### Net spin moment per atom and degree of spin polarisation near the Fermi level of crystals that contain vanadium

Using GPAW with PBEsol, we computed the net spin moment per atom and degree of spin polarisation near the Fermi level of 12 crystals that contain vanadium. The table gives the values. All calculations started from structures that had been relaxed with PBE. The column for mean atomic mass came from the formula alone, not from the calculations.

```
crystal            mean atomic mass (u)  net moment per atom (μB)  degree of spin polarisation (%)
VPt3 (Cu3Au type)                159.05                     0.323                            73.12
VNi3N (Pm-3m)                     48.21                     0.518                            21.52
Zr3VCN3 (Amm2)                    47.33                     0.062                             7.15
La2VCrO6 (P4/mmm)                 47.68                     0.456                            39.72
VCdN2 (R-3m)                      47.84                     0.230                            62.81
VO2 (rutile)                      27.65                     0.332                            92.45
HfVN2 (P4/mmm)                    64.36                     0.317                            45.00
VWO4 (Cmmm)                       49.80                     0.343                            47.42
VMnAs2 (P-3m1)                    63.93                     0.817                            12.99
VCrAs2 (P-3m1)                    63.20                     0.842                            16.93
TaVSe5 (I4mm)                     89.54                     0.082                            19.09
TiVO4 (Cmmm)                      27.13                     0.167                            99.04
```

In this table, the net spin moment per atom and the degree of spin polarisation near the Fermi level showed no clear relation to each other. The net spin moment per atom was largest for VCrAs2 (0.842 μB) and smallest for Zr3VCN3 (0.062 μB).